The defect formation energy, maximum shift of a host atom and outward shift of the neighbours of 14 point defects in crystals that contain antimony were determined by PET-OMat-S calculations in UPET and are presented below.

```
crystal      crystal structure                                                      defect  defect formation energy (eV)  max. shift of a host atom (Å)  mean outward shift of neighbours (Å)
B3SbP2                    P3m1                   P vacancy (site 1 of 2), cell of 23 atoms                         4.163                           0.84                                  0.72
BaPtSb                   P-6m2                                Sb vacancy, cell of 23 atoms                         2.407                           0.26                                  0.26
AlSb               zinc blende                         Sb-on-Al antisite, cell of 54 atoms                         1.172                           0.24                                  0.24
Ga2SbP                     R3m                          Sb-on-P antisite, cell of 28 atoms                         0.298                           0.24                                  0.21
GaIn2SbAs2                Imm2                         Sb-on-As antisite, cell of 30 atoms                         0.380                           0.15                                  0.14
Al2Ga2InSb5                R3m           In-on-Al antisite (site 1 of 2), cell of 30 atoms                         0.103                           0.13                                  0.12
AlGaIn2Sb4               P-4m2                         Al-on-Ga antisite, cell of 32 atoms                        −0.016                           0.00                                  0.00
K3Sb                     Fm-3m                                Sb vacancy, cell of 31 atoms                         1.216                           0.34                                 −0.04
Sr3Zn4Sb4                 Immm                 Sr vacancy (17-fold site), cell of 32 atoms                         1.671                           0.15                                 −0.05
GaMo6Sb                   Pm-3                                Sb vacancy, cell of 31 atoms                         2.115                           0.09                                 −0.09
Al3InSb4                 P-43m                         Al-on-Sb antisite, cell of 32 atoms                         1.969                           0.24                                 −0.12
Bi3SbTe3S3                   –  S vacancy (next to 5 Bi and 1 Sb), sheet, cell of 19 atoms                         1.830                           0.25                                 −0.14
Ga3Sb2As                 I-4m2                                As vacancy, cell of 29 atoms                         2.896                           0.52                                 −0.35
AlInSbAs                  Pmm2                                In vacancy, cell of 31 atoms                         2.254                           0.58                                 −0.37
```

Of all entries, the P vacancy in B3SbP2 shows the highest defect formation energy, 4.163 eV, whereas the defect formation energy of the Al-on-Ga antisite in AlGaIn2Sb4, −0.016 eV, is the lowest. With some exceptions, the crystals with a higher defect formation energy also show a larger maximum shift of a host atom. This tendency is not without exceptions. Although the Sb vacancy in GaMo6Sb has the higher defect formation energy (2.115 eV against 1.172 eV for the Sb-on-Al antisite in AlSb), its maximum shift of a host atom of 0.09 Å is smaller than that of the Sb-on-Al antisite in AlSb, 0.24 Å. Defect energies are reported for neutral defects, with atoms exchanged against the pure elements.